Calculated quantities: maximum atomic spin moment and lattice parameter a. Set: 8 crystals with the cubic perovskite structure. Method: PBE. Program: SIESTA 5.4.2.

| crystal | max. spin moment of an atom (μB) | a (Å) |
|---|---|---|
| SrCoO3 | 1.891 | 3.84 |
| CaFeO3 | 2.833 | 3.78 |
| SrVO3 | 0.141 | 3.86 |
| CsMnF3 | 4.593 | 4.35 |
| BaFeO3 | 3.066 | 3.96 |
| KMnF3 | 4.523 | 4.22 |
| BaMnO3 | 2.755 | 3.96 |
| CaFeH3 | 1.523 | 3.53 |

Lattice parameter a ranges from 3.53 Å for CaFeH3 to 4.35 Å for CsMnF3. On the whole, maximum atomic spin moment follows lattice parameter a. Entries with a larger lattice parameter a mostly show a larger maximum atomic spin moment. Compare SrVO3 (lattice parameter a 3.86 Å, maximum atomic spin moment 0.141 μB) with CaFeO3 (lattice parameter a 3.78 Å, maximum atomic spin moment 2.833 μB). Here the crystal with the larger lattice parameter a has the smaller maximum atomic spin moment. The 3 crystals that contain manganese have a mean lattice parameter a of 4.18 Å. The others have a mean of 3.79 Å.